# Computed volume per atom and maximum zone-centre phonon frequency without LO shift for crystals of space group P-3m1

For 20 crystals of space group P-3m1, I ran PBEsol calculations in GPAW and collected the volume per atom and maximum zone-centre phonon frequency without LO shift in the table below. The mean atomic mass is given by the composition, so it does not come out of the calculations.

| crystal | mean atomic mass (u) | volume per atom (Å³) | max. phonon at Γ, no LO shift (cm⁻¹) |
|---|---|---|---|
| Cs2NaI3 | 111.58 | 47.16 | 127 |
| KInBr2 | 78.43 | 34.85 | 130 |
| In2BiTe3 | 136.90 | 30.73 | 112 |
| Na2AgI3 | 89.09 | 30.69 | 178 |
| K2AgBr3 | 70.96 | 29.93 | 163 |
| RbAgBr2 | 88.29 | 29.87 | 120 |
| SrMg2As2 | 57.21 | 24.62 | 267 |
| K2PtC2 | 59.46 | 23.17 | 1804 |
| SrAl2Si2 | 39.55 | 22.21 | 369 |
| CaBe2Sb2 | 60.32 | 21.53 | 416 |
| Ge3Se2S | 67.98 | 20.59 | 229 |
| Ge3SeS2 | 60.16 | 19.76 | 253 |
| TiTa2 | 136.59 | 17.30 | 160 |
| Al2CuAu | 78.62 | 16.58 | 271 |
| Sr2CaO3 | 43.89 | 15.79 | 466 |
| Sc3C2Cl | 32.39 | 14.52 | 619 |
| LaScO3 | 46.37 | 13.45 | 625 |
| NiPd | 82.56 | 12.78 | 278 |
| Zr2HfN3 | 67.16 | 11.64 | 531 |
| Sc2AlN3 | 26.49 | 10.21 | 701 |

In2BiTe3 sits at the low end with a maximum zone-centre phonon frequency without LO shift of 112 cm⁻¹, and K2PtC2 at the high end with 1804 cm⁻¹. There is a tendency for the maximum zone-centre phonon frequency without LO shift to be lower where the mean atomic mass is higher. Compare K2PtC2 with SrAl2Si2: at 59.46 u against 39.55 u, the mean atomic mass of K2PtC2 is higher, while its maximum zone-centre phonon frequency without LO shift of 1804 cm⁻¹ is higher than the 369 cm⁻¹ of SrAl2Si2. The trend also fails for NiPd and Ge3Se2S. For NiPd the mean atomic mass is 82.56 u, against 67.98 u for Ge3Se2S, so its mean atomic mass is higher. Its maximum zone-centre phonon frequency without LO shift, however, is higher: 278 cm⁻¹ compared with 229 cm⁻¹. K2PtC2 and Ge3SeS2 have nearly the same mean atomic mass (59.46 u and 60.16 u), but clearly different maximum zone-centre phonon frequencies without LO shift: 1804 cm⁻¹ and 253 cm⁻¹.